Crystals that contain palladium: calculated elastic constant C44 and Debye temperature

The following table summarises calculated elastic constant C44 and Debye temperature for 16 crystals that contain palladium, obtained with PET-OMAD-S in UPET.

| crystal | C44 (GPa) | elastic Debye temperature (K) |
|---|---|---|
| PdSn2 (fluorite) | 11 | 155 |
| Cd3Pd2 (P-3m1) | 22 | 203 |
| HgPd3 (Cu3Au type) | 64 | 211 |
| LuInPd2 (Heusler) | 49 | 211 |
| YPd2Sn (Heusler) | 33 | 216 |
| PdPt (P4/mmm) | 72 | 249 |
| PdPt3SiGe3 (I4mm) | 56 | 260 |
| ScPd (CsCl type) | 47 | 290 |
| PdSi (P2_13) | 38 | 294 |
| GaPd (P2_13) | 48 | 307 |
| LiPd (CsCl type) | 48 | 308 |
| LuPd3 (Cu3Au type) | 103 | 314 |
| PdWGe (P-62m) | 97 | 328 |
| ScPd3 (Cu3Au type) | 83 | 337 |
| TiPd3 (Cu3Au type) | 117 | 412 |
| LaPd3 (Cu3Au type) | 184 | 416 |

Sorting the crystals by Debye temperature reveals a general tendency for the elastic constant C44 to be higher where the Debye temperature is higher. The trend does not hold for every pair. For PdSi the Debye temperature is 294 K, higher than the 211 K of HgPd3, but the elastic constant C44 of PdSi is 38 GPa, which is lower than the 64 GPa found for HgPd3.